Here you will find calculated values of the density, mean nearest-neighbour distance and minimum optical phonon frequency for 6 crystals of three elements. The calculations were done with LDA in CP2K. Unlike the other columns, the mean atomic mass was not calculated but taken from the formula of each crystal.

| crystal | structure | density (g/cm³) | mean nearest-neighbour distance (Å) | mean atomic mass (u) | min. optical phonon at Γ (cm⁻¹) |
|---|---|---|---|---|---|
| FeNiSb | half-Heusler | 8.37 | 2.4782 | 78.77 | 174.14 |
| GaIn2Bi3 | I-4m2 | 7.42 | 2.8013 | 154.38 | 25.72 |
| Ga2TeS | P4/mmm | 5.95 | 2.7514 | 74.78 | −134.41 |
| In2TeSe | P-6m2 | 5.76 | 2.7175 | 109.05 | 10.29 |
| Ti3AlN | Pm-3m | 4.61 | 2.1926 | 36.92 | 119.25 |
| Al3SbP2 | I-4m2 | 3.25 | 2.4171 | 44.11 | 83.35 |

The highest minimum optical phonon frequency in the table belongs to FeNiSb, at 174.14 cm⁻¹. The lowest belongs to Ga2TeS, at −134.41 cm⁻¹. In most cases, a crystal whose mean nearest-neighbour distance is larger has a minimum optical phonon frequency that is lower, although there are exceptions. Compare FeNiSb with Ti3AlN. Although FeNiSb has the larger mean nearest-neighbour distance (2.4782 Å, against 2.1926 Å for Ti3AlN), its minimum optical phonon frequency of 174.14 cm⁻¹ is higher than the 119.25 cm⁻¹ of Ti3AlN. Where a phonon frequency is listed with a minus sign, the frequency is imaginary. A structure with such a mode is not stable in the form shown here.